The values in the following table, the density and net spin moment per atom of 14 crystals that contain molybdenum, were obtained from rVV10 calculations in the unnamed plane-wave code. The mean atomic mass listed here follows from the formula and is not an outcome of the calculations. Calculations of this kind do not tell us whether all of these crystals can actually be made, and some of them exist only on paper.

| crystal | structure | density (g/cm³) | net moment per atom (μB) | mean atomic mass (u) |
|---|---|---|---|---|
| VMoI6 | P-31m | 5.39 | 0.52 | 113.5 |
| V3MoSe8 | P-6m2 | 5.76 | 0.23 | 73.4 |
| Pt2MoS6 | C2/m | 6.13 | 0.20 | 75.4 |
| Zr2MoSe6 | C2/m | 5.72 | 0.16 | 83.6 |
| WMoBi2Cl2 | P-6m2 | 9.16 | 0.16 | 128.1 |
| ReMoSe4 | P-6m2 | 7.77 | 0.10 | 99.7 |
| ReMoS4 | P-6m2 | 6.15 | 0.10 | 68.4 |
| MoSn2Se6 | C2/m | 5.86 | 0.09 | 89.7 |
| WMoSb2Cl2 | P-6m2 | 7.47 | 0.09 | 99.0 |
| ReMoTe4 | P-6m2 | 8.17 | 0.08 | 132.1 |
| TiVMo2S8 | P-1 | 4.11 | 0.08 | 45.6 |
| PtMoSe4 | P2/m | 7.54 | 0.07 | 101.2 |
| TiReMo2Te8 | Pmm2 | 7.47 | 0.02 | 120.6 |
| ZrMo2Sn2S10 | P-3m1 | 4.35 | 0.02 | 56.1 |

The density does not follow the net spin moment per atom in any clear way here. If we separate the 3 crystals that contain vanadium from the rest, their mean net spin moment per atom is 0.28 μB, compared with 0.10 μB for the rest.